## Table of maximum shift of a host atom and outward shift of the neighbours for aluminium vacancies in crystals that contain aluminium

We computed the maximum shift of a host atom and outward shift of the neighbours of 8 aluminium vacancies in crystals that contain aluminium at the EAM level in LAMMPS 22 Jul 2025, and the table gathers the values.

<table>
<tr><th>crystal</th><th>crystal structure</th><th>defect</th><th>max. shift of a host atom (Å)</th><th>mean outward shift of neighbours (Å)</th></tr>
<tr><td>TiAl</td><td>WC type</td><td>Al vacancy, cell of 35 atoms</td><td>0.027</td><td>0.0</td></tr>
<tr><td>Al7Co</td><td>P-6m2</td><td>Al vacancy (site 1 of 4), cell of 31 atoms</td><td>0.127</td><td>-0.1</td></tr>
<tr><td>AlCo</td><td>P4/mmm</td><td>Al vacancy, −0.5% biaxial strain in the (001) plane, cell of 31 atoms</td><td>0.033</td><td>0.0</td></tr>
<tr><td>Al2Cu</td><td>Pmmm</td><td>Al vacancy (next to 8 Al and 4 Cu), cell of 35 atoms</td><td>0.161</td><td>0.0</td></tr>
<tr><td>Al6Ag</td><td>C2/m</td><td>Al vacancy (next to 1 Ag and 11 Al), cell of 27 atoms</td><td>0.102</td><td>-0.1</td></tr>
<tr><td>Al4Ni</td><td>I4/m</td><td>Al vacancy, cell of 29 atoms</td><td>0.192</td><td>-0.1</td></tr>
<tr><td>Al3Ni</td><td>Cmmm</td><td>Al vacancy (next to 8 Al and 4 Ni), cell of 47 atoms</td><td>1.332</td><td>-0.1</td></tr>
<tr><td>ZrAl2</td><td>P6_3/mmc</td><td>Al vacancy (site 1 of 2), cell of 35 atoms</td><td>0.426</td><td>-0.3</td></tr>
</table>

On the whole, the outward shift of the neighbours falls as the maximum shift of a host atom rises. One departure concerns the Al vacancy in Al2Cu and the Al vacancy in Al6Ag. With 0.161 Å, the Al vacancy in Al2Cu has a larger maximum shift of a host atom than the Al vacancy in Al6Ag with 0.102 Å, but its outward shift of the neighbours is larger: 0.0 Å compared with -0.1 Å. The maximum shift of a host atom ranges from 0.027 Å for the Al vacancy in TiAl to 1.332 Å for the Al vacancy in Al3Ni.